### Table of effective hole mass and mean nearest-neighbour distance for single layers

For this part of the report, 12 single layers were calculated with PBE in GPAW, and their effective hole mass and mean nearest-neighbour distance are given in the table.

```
crystal       hole mass (mₑ)  mean nearest-neighbour distance (Å)
In4TeSeS2               0.28                                 2.61
Cu2WSe2S2               0.52                                 2.31
Ge3PbSe4                0.26                                 2.59
WMoTeSe3                0.57                                 2.57
HfS2                    0.26                                 2.56
SiSn3Se4S4              0.54                                 2.52
GePb3Se4                0.25                                 2.73
Cr2GeSnTe6              0.19                                 2.69
Ge6SnPbSe5S3            0.40                                 2.54
InSnBiTe4               0.24                                 3.06
Zr2Hf2Se3S5             0.21                                 2.59
Hf2PtSeS5               0.33                                 2.49
```

The effective hole mass ranged from 0.19 mₑ for Cr2GeSnTe6 to 0.57 mₑ for WMoTeSe3. When the crystals were compared, those with a larger effective hole mass mostly had a smaller mean nearest-neighbour distance. An exception to this was WMoTeSe3: its effective hole mass (0.57 mₑ) was larger than that of Hf2PtSeS5 (0.33 mₑ), but its mean nearest-neighbour distance (2.57 Å) was larger than that of Hf2PtSeS5 (2.49 Å). A second departure from the tendency appeared for GePb3Se4 against Zr2Hf2Se3S5. The larger effective hole mass belonged to GePb3Se4 (0.25 mₑ, compared with 0.21 mₑ for Zr2Hf2Se3S5), but the mean nearest-neighbour distance we calculated for GePb3Se4 (2.73 Å) is larger than that for Zr2Hf2Se3S5 (2.59 Å). The 9 crystals that contain selenium had a mean effective hole mass of 0.37 mₑ, while the mean for the remaining crystals was 0.23 mₑ.